### Table of mean nearest-neighbour distance and lattice parameter b: crystals of space group Ima2

The table lists 6 crystals of space group Ima2 with their mean nearest-neighbour distance and lattice parameter b, all calculated with Stillinger-Weber in LAMMPS.

\begin{tabular}{lrr}
\hline
crystal & mean nearest-neighbour distance (Å) & b (Å) \\
\hline
Cd3HgTe3S & 2.66 & 8.95 \\
ZnCdTeSe & 2.57 & 8.61 \\
CdHgSeS & 2.56 & 8.42 \\
CdHgS2 & 2.53 & 8.27 \\
ZnCd3SeS3 & 2.46 & 8.19 \\
Zn2SeS & 2.38 & 7.88 \\
\hline
\end{tabular}

Here the mean nearest-neighbour distance and the lattice parameter b give the same ranking, with no crystal out of place.